For 12 crystals of two elements, I calculated volume per atom and density with PET-OMAD-S in UPET, and the table collects them. Unlike the other columns, the mean atomic mass follows from the formula alone.

| crystal | structure | volume per atom (Å³) | mean atomic mass (u) | density (g/cm³) |
|---|---|---|---|---|
| Si13Ge3 | Cm | 20.5 | 36.44 | 2.96 |
| Si3Ge | Pmm2 | 20.6 | 39.22 | 3.16 |
| ZrS2 | Fd-3m | 22.6 | 51.78 | 3.81 |
| Cs2S | Pnma | 38.3 | 99.29 | 4.30 |
| Ti8C5 | R-3m | 12.1 | 34.08 | 4.69 |
| ZnSe | P6_222 | 20.2 | 72.18 | 5.94 |
| MgIn3 | Cu3Au type | 23.8 | 92.19 | 6.42 |
| MgPd3 | Cmmm | 14.9 | 85.89 | 9.57 |
| HgO | R3m | 16.7 | 108.29 | 10.74 |
| CuRu | CsCl type | 12.4 | 82.31 | 11.01 |
| TiTa3 | Fm-3m | 17.3 | 147.68 | 14.17 |
| InIr | CsCl type | 16.6 | 153.52 | 15.38 |

- There is a tendency for density and mean atomic mass to rise together: where the density is higher, the mean atomic mass is usually higher too.
- Against the tendency, CuRu and Cs2S stand the other way round in mean atomic mass: CuRu has the higher density (11.01 g/cm³ vs. 4.30 g/cm³), but a mean atomic mass of 82.31 u, which is lower than 99.29 u.
- Although its atoms are heavier, Cs2S is less dense than CuRu, because they take up more room: 38.3 Å³ per atom against 12.4 Å³. Density is mean atomic mass over volume per atom, so the extra space outweighs the extra mass.
- One more exception concerns Ti8C5 and Si3Ge. The density is 4.69 g/cm³ for Ti8C5 and 3.16 g/cm³ for Si3Ge, so the density of Ti8C5 is higher. Even so, Ti8C5 ends up with a mean atomic mass of 34.08 u, which is lower than the 39.22 u of Si3Ge.
- Density is mean atomic mass over volume per atom. For Si3Ge the volume per atom is 20.6 Å³, for Ti8C5 it is 12.1 Å³, and this difference is large enough that Si3Ge comes out less dense despite its heavier atoms.